**Computed density, volume per atom and density of states near the Fermi level for crystals that contain cobalt**

For 17 crystals that contain cobalt, the density, volume per atom and density of states near the Fermi level come from calculations with PBE in the unnamed code. The table collects them. The calculations do not give the mean atomic mass. It is derived from the formula of each crystal.

| crystal | structure | density (g/cm³) | volume per atom (Å³) | DOS within 0.2 eV of the Fermi level (states/eV per atom) | mean atomic mass (u) |
|---|---|---|---|---|---|
| CoCuSi4 | R-3m | 4.72 | 13.8 | 0.28 | 39.14 |
| VCoSi2 | Pmmm | 5.84 | 11.8 | 0.89 | 41.51 |
| Zr2VCoH6 | Amm2 | 5.91 | 8.4 | 0.44 | 29.84 |
| CoNi3Si4 | R3 | 6.39 | 11.3 | 0.30 | 43.42 |
| Ti4Co3Ni | Im-3m | 6.63 | 13.4 | 1.12 | 53.37 |
| LuMnCoSi2 | I-4m2 | 7.77 | 14.8 | 0.96 | 69.00 |
| Co3Cu5 | P-6m2 | 8.14 | 12.6 | 1.13 | 61.82 |
| Cr3Co3Ge2 | P-6m2 | 8.51 | 11.7 | 1.16 | 59.76 |
| HfCoNiSi2 | I-4m2 | 8.63 | 13.6 | 0.59 | 70.46 |
| Fe2Co3Ni3 | Pmmm | 8.69 | 11.1 | 0.82 | 58.07 |
| CoCu | WC type | 8.84 | 11.5 | 0.97 | 61.24 |
| CoPdRu2Si2 | P-6m2 | 9.01 | 13.0 | 1.05 | 70.61 |
| Co4Ni2Rh | R3m | 9.36 | 11.6 | 1.25 | 65.15 |
| CoNi2Pd | C2/m | 9.65 | 12.2 | 1.25 | 70.68 |
| Co3Ni2W2 | I4mm | 12.60 | 12.5 | 1.05 | 94.55 |
| Co2PdPt | Pmmm | 12.95 | 13.4 | 1.19 | 104.84 |
| CoNiPt | P3m1 | 13.47 | 12.9 | 1.21 | 104.24 |

- Crystals with a higher mean atomic mass mostly have a higher density as well.
- Compare LuMnCoSi2 with Fe2Co3Ni3. The mean atomic mass is 69.00 u for LuMnCoSi2 and 58.07 u for Fe2Co3Ni3. The density is 7.77 g/cm³ for LuMnCoSi2 and 8.69 g/cm³ for Fe2Co3Ni3, so it is lower for the crystal with the higher mean atomic mass.
- LuMnCoSi2 is less dense than Fe2Co3Ni3, although its atoms are heavier. They take up more room. The volume per atom is 14.8 Å³ for LuMnCoSi2 and 11.1 Å³ for Fe2Co3Ni3.
- At the top of the range in density is CoNiPt, with 13.47 g/cm³. At the bottom is CoCuSi4, with 4.72 g/cm³.

Some of these crystals exist only on paper. The calculations do not show whether all of them can be made.